For 10 films that contain tellurium, the ionisation energy, minimum direct gap and electron affinity were calculated with MS2 in VASP 6.6.1. The results are listed in the table below. Before these calculations, the structures had been relaxed with a different method, PBEsol.

```
crystal,crystal structure,film,ionisation energy (eV),minimum direct gap (eV),electron affinity (eV)
TeSe(100),C2,22.3 Å,5.23,0.6,4.810
Cd3TeSe2(10-10),–,"11 Å, Te at the surface",5.19,1.0,4.192
Cd3Te2Se(110),–,"14 Å, Se at the surface",5.47,1.3,4.178
Sb4Te5Se(010),C2/m,8.5 Å,4.86,0.8,4.165
LiSbTe2(11-20),R-3m,8.5 Å,4.71,1.0,4.027
InTe(101),I4/mcm,8.1 Å,4.26,0.6,4.014
NaSbTe2(11-20),R-3m,10.9 Å,4.56,0.6,3.970
GePb4Te4Se(11-20),R3m,8.8 Å,4.77,0.9,3.952
CdTe(110),–,"14 Å, Te at the surface",5.37,1.5,3.847
K4TeC4S3N4(010),–,"13 Å, Te at the surface",5.73,4.1,1.694
```

In most of the table, where the minimum direct gap is larger, the ionisation energy is higher as well. LiSbTe2(11-20) and TeSe(100) run against this tendency. Although the minimum direct gap of LiSbTe2(11-20) is larger, 1.0 eV as against 0.6 eV, its ionisation energy (4.71 eV) is lower than that of TeSe(100) (5.23 eV).